Calculated change in volume per atom and distance to the site's neighbours of point defects in crystals that contain antimony

Below are 14 point defects in crystals that contain antimony with their change in volume per atom and distance to the site's neighbours. All values were calculated with PBEsol in VASP 6.6.1.

```
crystal	crystal structure	defect	change in volume (%)	mean distance to neighbours (Å)
InSb	zinc blende	25% Hg	-1.58	2.774
Al3Ga3Sb2P4	Pmm2	Sn-doped, cell of 24 atoms	-0.27	2.599
LiZnSb	P6_3mc	12.5% S	-1.89	2.869
Al5InSb6	Pm	Se-doped, cell of 24 atoms	-0.94	2.622
AlGa2InSbAs3	Cm	Cd-doped, cell of 32 atoms	-0.41	2.620
Al3SbAs2	Imm2	Te-doped, cell of 30 atoms	-0.15	2.727
Al6SbAs4P	C222	25% Te	3.92	2.732
AlGa3Sb2As2	P-4m2	Be-doped, cell of 32 atoms	-2.08	2.419
La5Sb3	P6_3/mcm	Ga-doped, cell of 32 atoms	-0.33	3.316
Al3SbAsP	P3m1	16.7% Si	-0.43	2.472
AlGa2In3Sb6	Cm	Hg-doped, cell of 24 atoms	-0.70	2.766
Ga2In3Sb5	R3m	16.7% Cd	-0.64	2.786
BeAuSb	P6_3mc	Mg-doped, cell of 24 atoms	-0.85	2.803
GaSb	I-4m2	Te-doped, +3% biaxial strain in the (001) plane, cell of 32 atoms	0.24	2.772
```

Comparing change in volume per atom with distance to the site's neighbours across these crystals, I find no recognisable pattern. The change in volume per atom ranges from -2.08 % for Be-doped AlGa3Sb2As2 up to 3.92 % for Al6SbAs4P with 25% Te.